# Table of distance to the site's neighbours and maximum gap near the Fermi level for cadmium-doped crystals that contain selenium

The table holds calculated distance to the site's neighbours and maximum gap near the Fermi level. It covers 6 cadmium-doped crystals that contain selenium. The method is PBE+D3(BJ), and the program is the unnamed code.

```json
[
  {"crystal": "Al8Se5S3", "crystal structure": "Pm", "defect": "Cd-doped, cell of 32 atoms", "mean distance to neighbours (Å)": 2.6115, "max. gap near the Fermi level (eV)": 0.884},
  {"crystal": "Ga3InSe3S", "crystal structure": "P3m1", "defect": "Cd-doped, cell of 32 atoms", "mean distance to neighbours (Å)": 2.6112, "max. gap near the Fermi level (eV)": 0.542},
  {"crystal": "Ga3InSe4", "crystal structure": "P3m1", "defect": "Cd-doped, cell of 32 atoms", "mean distance to neighbours (Å)": 2.6148, "max. gap near the Fermi level (eV)": 0.422},
  {"crystal": "GaIn2Se3", "crystal structure": "P1", "defect": "Cd-doped, cell of 36 atoms", "mean distance to neighbours (Å)": 2.6707, "max. gap near the Fermi level (eV)": 0.274},
  {"crystal": "GaInSe2", "crystal structure": "Pm", "defect": "Cd-doped, cell of 32 atoms", "mean distance to neighbours (Å)": 2.6626, "max. gap near the Fermi level (eV)": 0.262},
  {"crystal": "GaIn3Se4", "crystal structure": "Cm", "defect": "Cd-doped, +1% biaxial strain in the (10-10) plane, cell of 32 atoms", "mean distance to neighbours (Å)": 2.6813, "max. gap near the Fermi level (eV)": 0.246}
]
```

The maximum gap near the Fermi level ranges from 0.246 eV for Cd-doped GaIn3Se4 to 0.884 eV for Cd-doped Al8Se5S3. Crystals with a larger distance to the site's neighbours mostly have a smaller maximum gap near the Fermi level.

Compare Cd-doped Al8Se5S3 with Cd-doped Ga3InSe3S. The distance to the site's neighbours of Cd-doped Al8Se5S3, 2.6115 Å, is larger than the 2.6112 Å of Cd-doped Ga3InSe3S. The maximum gap near the Fermi level of Cd-doped Al8Se5S3, 0.884 eV, is larger than the 0.542 eV of Cd-doped Ga3InSe3S. This goes against the tendency. Cd-doped Al8Se5S3 and Cd-doped Ga3InSe3S share almost the same distance to the site's neighbours: 2.6115 Å against 2.6112 Å. Their maximum gap near the Fermi level differs clearly: 0.884 eV against 0.542 eV.